My calculations with PBE in VASP 6.6.1 gave the surface energy, ionisation energy and mean nearest-neighbour distance of the 16 films that contain aluminium shown in the table.

```
crystal             crystal structure    film  surface energy (J/m²)  ionisation energy (eV)  mean nearest-neighbour distance (Å)
Al2O3(110)                       C2/m  11.4 Å                   1.86                    6.42                               1.7726
TaAlO4(110)                      C2/m  10.9 Å                   0.86                    6.97                               1.8549
ScAlO3(11-20)                     R3c   5.1 Å                   1.32                    6.40                               1.8801
Al2CO(11-20)                    P-6m2  10.4 Å                   1.17                    5.24                               1.9505
ScAl2GaN4(110)                   P4mm   8.6 Å                   0.86                    4.10                               2.0198
Sc2AlN3(10-10)                  P-3m1  10.8 Å                   2.88                    3.95                               2.0370
Al3B2As3P2(11-20)                 R3m   7.5 Å                   0.66                    5.22                               2.1638
Al5AsP4(11-20)                    R3m   3.9 Å                   0.66                    5.95                               2.3167
Al3Ga2AsP4(11-20)                 R3m   3.9 Å                   0.61                    5.76                               2.3198
Al5As2P3(11-20)                   R3m   5.9 Å                   0.85                    5.46                               2.3765
Al2AsP(11-20)                     R3m   7.9 Å                   0.77                    5.54                               2.3881
AlAs(110)                 zinc blende  18.2 Å                   0.72                    5.31                               2.4689
Al2Ga2SbAs3(11-20)                R3m   8.3 Å                   0.54                    5.00                               2.4968
AlGaSbAs(010)                      Cm   6.3 Å                   0.49                    5.14                               2.5283
Al2GaSb2As(100)                  Imm2   8.6 Å                   0.52                    4.93                               2.5456
AlSb(10-10)                  wurtzite  11.4 Å                   0.47                    4.84                               2.6658
```

I found the largest mean nearest-neighbour distance for AlSb(10-10), at 2.6658 Å, while the smallest belongs to Al2O3(110), at 1.7726 Å. When I compared the surface energy with the mean nearest-neighbour distance, a higher surface energy was most of the time linked to a smaller mean nearest-neighbour distance. For Sc2AlN3(10-10) and TaAlO4(110), the relation is reversed. The surface energy of Sc2AlN3(10-10) is higher (2.88 J/m² against 0.86 J/m²), but its mean nearest-neighbour distance is larger (2.0370 Å against 1.8549 Å). Although the surface energy of TaAlO4(110) (0.86 J/m²) hardly differs from that of Al5As2P3(11-20) (0.85 J/m²), the mean nearest-neighbour distance is 1.8549 Å in one case and 2.3765 Å in the other.